### Comparing density, elastic constant C13 and elastic constant C33 across crystals of space group P-6m2

Here, 7 crystals of space group P-6m2 are listed with their density, elastic constant C13 and elastic constant C33. Each value was computed with PET-OMat-S in UPET 0.3.1.

```json
[
  {"crystal": "MgGeN2", "density (g/cm³)": 4.56, "C13 (GPa)": 74.41, "C33 (GPa)": 315.9},
  {"crystal": "SrCdP", "density (g/cm³)": 4.89, "C13 (GPa)": 17.33, "C33 (GPa)": 65.8},
  {"crystal": "Co2NiSiGe", "density (g/cm³)": 7.43, "C13 (GPa)": 109.80, "C33 (GPa)": 300.8},
  {"crystal": "Co7Sn4", "density (g/cm³)": 9.11, "C13 (GPa)": 65.82, "C33 (GPa)": 237.3},
  {"crystal": "TiTaCo6", "density (g/cm³)": 10.28, "C13 (GPa)": 124.27, "C33 (GPa)": 356.6},
  {"crystal": "V3Pt2Re3", "density (g/cm³)": 15.68, "C13 (GPa)": 195.89, "C33 (GPa)": 419.7},
  {"crystal": "Pt9Re", "density (g/cm³)": 20.66, "C13 (GPa)": 202.97, "C33 (GPa)": 371.3}
]
```

Among these crystals, the density is highest for Pt9Re, with 20.66 g/cm³. It is lowest for MgGeN2, with 4.56 g/cm³. The columns for density and elastic constant C13 show a trend. The elastic constant C13 mostly increases as the density increases. The trend does not hold for SrCdP and MgGeN2. SrCdP has a density of 4.89 g/cm³, while MgGeN2 has 4.56 g/cm³. However, SrCdP has an elastic constant C13 of 17.33 GPa, which is lower than the 74.41 GPa of MgGeN2.